# Calculated mean nearest-neighbour distance and density of states near the Fermi level across crystals of space group I4/mmm

Calculations with rVV10 in the unnamed code supply the mean nearest-neighbour distance and density of states near the Fermi level of 7 crystals of space group I4/mmm, which the following table sets side by side. We take the mean atomic mass straight from each formula rather than from the calculations.

```
crystal     mean nearest-neighbour distance (Å)  DOS within 0.2 eV of the Fermi level (states/eV per atom)  mean atomic mass (u)
CoPd5I2                                    2.75                                                        1.1                   106
BaMg2Ge2                                   2.92                                                        0.4                    66
Hf3Te2                                     2.99                                                        0.5                   158
Ti2Se2C                                    2.31                                                        0.6                    53
Ti2CS2                                     2.25                                                        0.4                    34
Sr2CuI2Cl4                                 2.61                                                        0.5                    70
Ti2CO2                                     2.07                                                        0.1                    28
```

The highest density of states near the Fermi level belongs to CoPd5I2 (1.1 states/eV per atom) and the lowest to Ti2CO2 (0.1 states/eV per atom). Crystals with a higher density of states near the Fermi level mostly have a higher mean atomic mass as well.

The trend does not hold for Ti2Se2C and Hf3Te2. The density of states near the Fermi level of Ti2Se2C (0.6 states/eV per atom) exceeds that of Hf3Te2 (0.5 states/eV per atom), while the mean atomic mass of Ti2Se2C (53 u) is lower than the 158 u of Hf3Te2. The mean density of states near the Fermi level reaches 0.4 states/eV per atom in the 3 crystals that contain titanium and 0.6 states/eV per atom in the remaining crystals.